Listed below are 10 crystals of space group Immm that contain copper together with their lattice parameter a and lattice parameter b, as obtained from calculations with EAM in LAMMPS 22 Jul 2025.

\begin{tabular}{lrr}
\hline
crystal & a (Å) & b (Å) \\
\hline
AlCu2Ag2 & 2.787 & 3.892 \\
Al2Cu & 2.762 & 3.968 \\
Al4Cu & 2.762 & 3.780 \\
Al3Cu2 & 2.702 & 3.566 \\
Cu2Pt & 2.560 & 3.675 \\
Co2Cu3 & 2.533 & 3.578 \\
Fe2NiCu2 & 2.525 & 3.648 \\
Co2NiCu2 & 2.514 & 3.580 \\
Ni2Cu3 & 2.512 & 3.617 \\
Co2Ni2Cu & 2.506 & 3.551 \\
\hline
\end{tabular}

Among the entries, Al2Cu has the largest lattice parameter b, at 3.968 Å, and Co2Ni2Cu has the smallest lattice parameter b, at 3.551 Å. Ordering the crystals by lattice parameter a shows that the lattice parameter b mostly follows. Those with a larger lattice parameter a usually have a larger lattice parameter b. A counterexample is provided by Al3Cu2 and Fe2NiCu2. The former has the larger lattice parameter a, 2.702 Å as opposed to 2.525 Å, but the smaller lattice parameter b, 3.566 Å as opposed to 3.648 Å. Taken as a group, the 4 crystals that contain aluminium have a mean lattice parameter b of 3.801 Å, against 3.608 Å for the rest of the table.